Below we give the net spin moment per atom and formation energy for 8 crystals that contain manganese, as calculated with PBEsol in GPAW.

| crystal | structure | net moment per atom (μB) | formation energy (eV/atom) |
|---|---|---|---|
| CsMnCl3 | R-3m | 1.0 | -1.503 |
| MnCoSn2O6 | R3 | 0.8 | -1.348 |
| MnCuCl4 | Cmmm | 0.7 | -0.816 |
| MnCoB2 | P2_1/m | 0.5 | -0.443 |
| Mn2Al3Co | P4/mmm | 0.8 | -0.354 |
| Mg2Mn3AlTe8 | R-3m | 0.8 | -0.292 |
| HfMn | CsCl type | 0.4 | -0.138 |
| Mn2FeCo5 | I4/mmm | 2.1 | 0.046 |

The highest formation energy belongs to Mn2FeCo5 (0.046 eV/atom) and the lowest formation energy to CsMnCl3 (-1.503 eV/atom). In this set, the formation energy does not follow the net spin moment per atom in any evident way.